### Calculated surface energy and mean nearest-neighbour distance across films that contain germanium

This table gathers 12 films that contain germanium and gives the surface energy and mean nearest-neighbour distance of each, as rigid-ion Morse predicts them in LAMMPS.

```json
[
  {"crystal": "ZrGeO4(100)", "crystal structure": "Cmmm", "film": "13.2 Å", "surface energy (J/m²)": 2.3, "mean nearest-neighbour distance (Å)": 1.91},
  {"crystal": "BaGeO3(001)", "crystal structure": "P2_12_12_1", "film": "19.3 Å", "surface energy (J/m²)": 0.5, "mean nearest-neighbour distance (Å)": 1.89},
  {"crystal": "GeSnO4(100)", "crystal structure": "Cmmm", "film": "12.9 Å", "surface energy (J/m²)": 2.1, "mean nearest-neighbour distance (Å)": 1.89},
  {"crystal": "Li2ZnGeO4(010)", "crystal structure": "C2/m", "film": "5.8 Å", "surface energy (J/m²)": 1.7, "mean nearest-neighbour distance (Å)": 1.85},
  {"crystal": "SiGeSn2O8(100)", "crystal structure": "Cmm2", "film": "9.6 Å", "surface energy (J/m²)": 1.8, "mean nearest-neighbour distance (Å)": 1.83},
  {"crystal": "MgGeO3(10-11)", "crystal structure": "R-3", "film": "8.2 Å", "surface energy (J/m²)": 1.9, "mean nearest-neighbour distance (Å)": 1.82},
  {"crystal": "ZnGeO3(11-20)", "crystal structure": "R3c", "film": "7.5 Å", "surface energy (J/m²)": 1.8, "mean nearest-neighbour distance (Å)": 1.82},
  {"crystal": "GeO2(100)", "crystal structure": "rutile", "film": "8.8 Å", "surface energy (J/m²)": 2.1, "mean nearest-neighbour distance (Å)": 1.82},
  {"crystal": "TiGeO4(100)", "crystal structure": "Cmmm", "film": "6.4 Å", "surface energy (J/m²)": 1.7, "mean nearest-neighbour distance (Å)": 1.81},
  {"crystal": "SiGeO4(100)", "crystal structure": "C2/m", "film": "8.7 Å", "surface energy (J/m²)": 1.5, "mean nearest-neighbour distance (Å)": 1.76},
  {"crystal": "Si3GeO8(010)", "crystal structure": "Immm", "film": "9.1 Å", "surface energy (J/m²)": 2.0, "mean nearest-neighbour distance (Å)": 1.73},
  {"crystal": "Al2SiGeO7(010)", "crystal structure": "Cm", "film": "7.9 Å", "surface energy (J/m²)": 2.4, "mean nearest-neighbour distance (Å)": 1.70}
]
```

Knowing the surface energy of a crystal here tells us little about its mean nearest-neighbour distance. The surface energy ranges from 0.5 J/m² for BaGeO3(001) up to 2.4 J/m² for Al2SiGeO7(010).